Each row is one of 19 point defects in crystals that contain sulfur. The columns give the maximum gap near the Fermi level and defect formation energy. These are calculated values (r2SCAN+D3(BJ)-ATM, the unnamed code).

```
crystal       crystal structure                                               defect  max. gap near the Fermi level (eV)  defect formation energy (eV)
Mo2SeS3                      Pm  Mo vacancy (next to 4 S and 2 Se), cell of 35 atoms                                0.57                           7.0
W2Mo2TeS7                  P3m1           Mo vacancy (site 1 of 2), cell of 35 atoms                                0.43                           6.4
Mg4ZnHgSe2S4                 Cm           Mg vacancy (site 3 of 4), cell of 23 atoms                                1.40                           4.8
CuIrGeS4                   Imma                   S-on-Ir antisite, cell of 28 atoms                                0.23                           4.1
Hf5Se9S                    P3m1           Se vacancy (site 5 of 9), cell of 44 atoms                                0.49                           4.1
Zn2Cd3Te3S2                 R3m  S vacancy (next to 3 Cd and 1 Zn), cell of 29 atoms                                0.75                           3.5
Mo2SBr2                    Cmcm            S vacancy (4-fold site), cell of 29 atoms                                1.33                           3.4
Na6S5O                     P31m          Na vacancy (11-fold site), cell of 35 atoms                                1.33                           2.5
ZnS                      P6_3mc            S vacancy (site 2 of 2), cell of 31 atoms                                1.91                           2.2
Zr2Sn2SeS7                   Cm            S vacancy (site 3 of 5), cell of 23 atoms                                0.57                           1.8
Ga2Ag2Te3S                   C2                         Ag vacancy, cell of 31 atoms                                1.13                           0.8
In5AgSe4S4                P-42m                    Cu interstitial, cell of 29 atoms                                0.37                           0.7
MgCdSeS                    P3m1                   Se-on-S antisite, cell of 36 atoms                                2.02                           0.4
GaInSeS                    P3m1    Se-on-S antisite (next to 3 In), cell of 32 atoms                                1.06                           0.3
Ga3InSeS3                  P3m1    In-on-Ga antisite (site 1 of 3), cell of 32 atoms                                1.65                           0.2
In4SeS5                      C2                   S-on-Se antisite, cell of 40 atoms                                0.84                          -0.3
MoS2                   P6_3/mmc                    Li interstitial, cell of 25 atoms                                0.97                          -0.8
PtSnSe2S2                  P3m1                     O interstitial, cell of 25 atoms                                0.68                          -0.8
Zr2TiSe4S2                 P3m1                     F interstitial, cell of 37 atoms                                0.39                          -1.9
```

Of all crystals in the table, the Se-on-S antisite in MgCdSeS has the largest maximum gap near the Fermi level (2.02 eV). The S-on-Ir antisite in CuIrGeS4 has the smallest maximum gap near the Fermi level (0.23 eV). We find no clear link between maximum gap near the Fermi level and defect formation energy in this data. Of the crystals listed, 3 contain zinc. Their maximum gap near the Fermi level averages 1.35 eV, against 0.88 eV for the others.